# Summary of shear modulus, band gap and formation energy for crystals that contain molybdenum

All values in the table are calculated. They cover the shear modulus, band gap and formation energy of 11 crystals that contain molybdenum and come from rVV10 runs in the unnamed plane-wave code.

```
crystal	shear modulus (GPa)	band gap (eV)	formation energy (eV/atom)
ZnMoO4 (C2/c)	33.92	2.5	-1.94
MoO3 (P2_1/m)	43.20	1.9	-2.09
WMoO6 (P2_1/m)	48.40	1.4	-2.17
W3MoTe8 (P-6m2)	28.32	0.7	-0.02
WMoTe4 (Pmma)	27.61	0.7	-0.08
WMo3Te8 (Imm2)	27.11	0.7	-0.13
MoTeSe (P-3m1)	27.87	0.4	-0.36
W3MoSe2S6 (P3m1)	36.83	0.4	-0.81
Mo3Te5Se (R3)	21.78	0.2	-0.16
NbMoS4 (C2/m)	28.38	0.0	-1.06
TaMoS4 (P-6m2)	29.76	0.0	-1.05
```

The shear modulus ranges from 21.78 GPa for Mo3Te5Se to 48.40 GPa for WMoO6. The formation energy generally runs against the shear modulus: where one is higher, the other is usually lower. The tendency does not hold for W3MoTe8 against Mo3Te5Se: the shear modulus is higher for W3MoTe8 (28.32 GPa against 21.78 GPa), whereas its formation energy is higher (-0.02 eV/atom against -0.16 eV/atom). Likewise, W3MoSe2S6 has a higher shear modulus than NbMoS4 (36.83 GPa and 28.38 GPa respectively), although the formation energy of W3MoSe2S6, -0.81 eV/atom, is higher than that of NbMoS4, -1.06 eV/atom. Of the crystals listed, 3 contain oxygen. Their mean shear modulus is 41.84 GPa, compared with 28.46 GPa for the rest. W3MoTe8 and NbMoS4 have nearly the same shear modulus (28.32 GPa and 28.38 GPa) but clearly different formation energies (-0.02 eV/atom and -1.06 eV/atom).